For 10 films with (11-20) faces, the maximum atomic spin moment and mean nearest-neighbour distance given below were calculated with PBEsol using VASP 6.6.1.

\begin{tabular}{lrrrr}
\hline
crystal & crystal structure & film & max. spin moment of an atom (μB) & mean nearest-neighbour distance (Å) \\
\hline
CrB2(11-20) & P6/mmm & 4.4 Å & 0.4 & 1.87 \\
NbVN2(11-20) & P-6m2 & 5.7 Å & 0.6 & 1.97 \\
NiPd(11-20) & WC type & 9.3 Å & 0.9 & 2.46 \\
CoPdO2(11-20) & R-3m & 7.0 Å & 1.5 & 1.88 \\
CoNiRu(11-20) & P3m1 & 5.1 Å & 1.7 & 2.38 \\
Pr2SeO2(11-20) & P-3m1 & 3.9 Å & 1.9 & 2.31 \\
NaCrS2(11-20) & R-3m & 3.5 Å & 2.8 & 2.39 \\
FeNi(11-20) & R-3m & 4.9 Å & 2.9 & 2.39 \\
MnTe(11-20) & wurtzite & 8.9 Å & 4.3 & 2.66 \\
SrEuAsI(11-20) & R3m & 4.5 Å & 6.7 & 2.94 \\
\hline
\end{tabular}

The maximum atomic spin moment broadly follows the mean nearest-neighbour distance: crystals whose mean nearest-neighbour distance is larger mostly have a larger maximum atomic spin moment. The tendency does not hold for NiPd(11-20) and Pr2SeO2(11-20): the mean nearest-neighbour distance of NiPd(11-20) is larger (2.46 Å against 2.31 Å), while its maximum atomic spin moment is smaller (0.9 μB against 1.9 μB). The maximum atomic spin moment ranges from 0.4 μB for CrB2(11-20) to 6.7 μB for SrEuAsI(11-20).